Calculated formation energy and volume per atom for crystals of space group I-42m

What follows is a table of 20 crystals of space group I-42m. The formation energy and volume per atom in it were calculated at the MACE-MPA-0 level with MACE 0.3.16.

| crystal | formation energy (eV/atom) | volume per atom (Å³) |
|---|---|---|
| Cu2HgSnSe4 | -0.288 | 25.5 |
| LuYAl2O6 | -3.417 | 10.1 |
| CaLi2GeO4 | -2.389 | 11.4 |
| In4SbAsP2 | -0.185 | 29.5 |
| BeCd3S4 | -0.718 | 22.5 |
| SrCaRu2O6 | -1.916 | 12.2 |
| Ge7Pb | 0.097 | 25.3 |
| ZnCd3S4 | -0.683 | 24.6 |
| ZrHf2SiO8 | -3.444 | 10.9 |
| ZrNb2SnO8 | -2.544 | 11.5 |
| AlGaCu2S4 | -0.692 | 19.0 |
| NiSi3P4 | -0.266 | 17.4 |
| Hf3SnO8 | -3.177 | 11.4 |
| TiZnCu2S4 | -0.748 | 19.5 |
| BaAl2SnO6 | -2.437 | 11.5 |
| KLaNb2O6 | -2.803 | 13.3 |
| Zr3TiO8 | -3.416 | 11.5 |
| Sc2GaInCd2C4 | 0.720 | 16.7 |
| Ge7Sn | 0.022 | 24.7 |
| KYNb2O6 | -2.735 | 12.9 |

In this set, In4SbAsP2 has the largest volume per atom, 29.5 Å³, and LuYAl2O6 the smallest, 10.1 Å³. Looking down the columns, crystals with a larger volume per atom usually also show a higher formation energy. Compare Cu2HgSnSe4 with Sc2GaInCd2C4. Although Cu2HgSnSe4 has the larger volume per atom, 25.5 Å³ against 16.7 Å³, its formation energy of -0.288 eV/atom is lower than that of Sc2GaInCd2C4, 0.720 eV/atom. Another exception: KLaNb2O6 has a larger volume per atom than CaLi2GeO4 (13.3 Å³ against 11.4 Å³), but its formation energy is lower, -2.803 eV/atom compared with -2.389 eV/atom. The 10 crystals that contain oxygen have a mean volume per atom of 11.7 Å³, and the rest have a mean of 22.5 Å³. Bear in mind that some of these crystals exist only on paper, and calculations of this kind cannot tell whether all of them can be made.